### Crystals that contain aluminium: calculated mean nearest-neighbour distance and formation energy

I calculated mean nearest-neighbour distance and formation energy for 15 crystals that contain aluminium with SevenNet-0, using SevenNet. The results are collected in the table below.

```json
[
  {"crystal": "ScAl2GaAs4", "structure": "P4/mmm", "mean nearest-neighbour distance (Å)": 2.6723, "formation energy (eV/atom)": -0.47},
  {"crystal": "Al5GaAs6", "structure": "Pmm2", "mean nearest-neighbour distance (Å)": 2.4775, "formation energy (eV/atom)": -0.48},
  {"crystal": "AlAgGe2O6", "structure": "R-3", "mean nearest-neighbour distance (Å)": 1.9754, "formation energy (eV/atom)": -1.72},
  {"crystal": "Al5Co3Ru2", "structure": "P-6m2", "mean nearest-neighbour distance (Å)": 2.5917, "formation energy (eV/atom)": 0.00},
  {"crystal": "Al3InO6", "structure": "Pm", "mean nearest-neighbour distance (Å)": 1.8456, "formation energy (eV/atom)": -2.46},
  {"crystal": "Al2CO", "structure": "P-6m2", "mean nearest-neighbour distance (Å)": 2.0051, "formation energy (eV/atom)": -1.24},
  {"crystal": "ScAlN2", "structure": "P4/mmm", "mean nearest-neighbour distance (Å)": 2.1573, "formation energy (eV/atom)": -1.46},
  {"crystal": "AlGaIn2N4", "structure": "Aem2", "mean nearest-neighbour distance (Å)": 1.9842, "formation energy (eV/atom)": -0.43},
  {"crystal": "AlCu3", "structure": "Fm-3m", "mean nearest-neighbour distance (Å)": 2.5254, "formation energy (eV/atom)": -0.17},
  {"crystal": "Al2Ga3Sb5", "structure": "R3m", "mean nearest-neighbour distance (Å)": 2.6929, "formation energy (eV/atom)": -0.16},
  {"crystal": "Al2NiRu", "structure": "P4/mmm", "mean nearest-neighbour distance (Å)": 2.5647, "formation energy (eV/atom)": -0.73},
  {"crystal": "AlPO4", "structure": "P3_221", "mean nearest-neighbour distance (Å)": 1.5738, "formation energy (eV/atom)": -2.70},
  {"crystal": "AlGa2P3", "structure": "Cm", "mean nearest-neighbour distance (Å)": 2.3800, "formation energy (eV/atom)": -0.50},
  {"crystal": "Mg4AlSb", "structure": "R-3m", "mean nearest-neighbour distance (Å)": 2.8508, "formation energy (eV/atom)": -0.09},
  {"crystal": "AlNi6Ru", "structure": "P4/mmm", "mean nearest-neighbour distance (Å)": 2.5173, "formation energy (eV/atom)": -0.20}
]
```

The highest formation energy in the table belongs to Al5Co3Ru2 (0.00 eV/atom), the lowest to AlPO4 (-2.70 eV/atom). The mean nearest-neighbour distance and the formation energy tend to rise together: a larger mean nearest-neighbour distance usually comes with a higher formation energy.

An exception is Al2NiRu: its mean nearest-neighbour distance (2.5647 Å) is larger than that of AlGaIn2N4 (1.9842 Å), yet its formation energy (-0.73 eV/atom) is lower than that of AlGaIn2N4 (-0.43 eV/atom). I also find the tendency broken by ScAl2GaAs4 and AlCu3. The mean nearest-neighbour distance of ScAl2GaAs4 is larger, 2.6723 Å compared with 2.5254 Å, but its formation energy of -0.47 eV/atom is lower than the -0.17 eV/atom of AlCu3. Although the mean nearest-neighbour distance of AlAgGe2O6 (1.9754 Å) is close to that of AlGaIn2N4 (1.9842 Å), their formation energies differ clearly, at -1.72 eV/atom and -0.43 eV/atom. Among the entries, 4 crystals contain oxygen. Their mean formation energy comes to -2.03 eV/atom, while the remaining crystals give -0.43 eV/atom.